# Films with (110) faces: ionisation energy, band gap and electron affinity

Below are 8 films with (110) faces. The columns give their ionisation energy, band gap and electron affinity. These values come from RPBE calculations in VASP 6.6.1. A separate relaxation with PBEsol gave the crystal structures.

\begin{tabular}{lrrrrr}
\hline
crystal & crystal structure & film & ionisation energy (eV) & band gap (eV) & electron affinity (eV) \\
\hline
GaAs(110) & zinc blende & 18.1 Å & 4.8 & 0.9 & 3.90 \\
InAs(110) & zinc blende & 8.6 Å & 4.8 & 0.9 & 3.87 \\
ZrO2(110) & I4\_1/amd & 4.2 Å & 5.1 & 2.8 & 2.36 \\
AlAs(110) & zinc blende & 10.0 Å & 5.3 & 0.8 & 4.47 \\
LiAgCl2(110) & P4/mmm & 5.3 Å & 5.3 & 1.9 & 3.39 \\
TiSnS4(110) & Imma & 12.5 Å & 5.9 & 0.6 & 5.38 \\
PbCl2(110) & fluorite & 7.3 Å & 6.3 & 3.2 & 3.08 \\
BN(110) & zinc blende & 6.4 Å & 6.4 & 2.3 & 4.12 \\
\hline
\end{tabular}

The largest band gap belongs to PbCl2(110), with 3.2 eV. The smallest belongs to TiSnS4(110), with 0.6 eV. The band gap mostly falls as the electron affinity grows. A few crystals may break this pattern.

An exception: BN(110) has an electron affinity of 4.12 eV, above the 3.87 eV of InAs(110). Its band gap, 2.3 eV, is larger than the 0.9 eV of InAs(110). The mean band gap is 0.9 eV for the 3 crystals that contain arsenic. It is 2.2 eV for the others.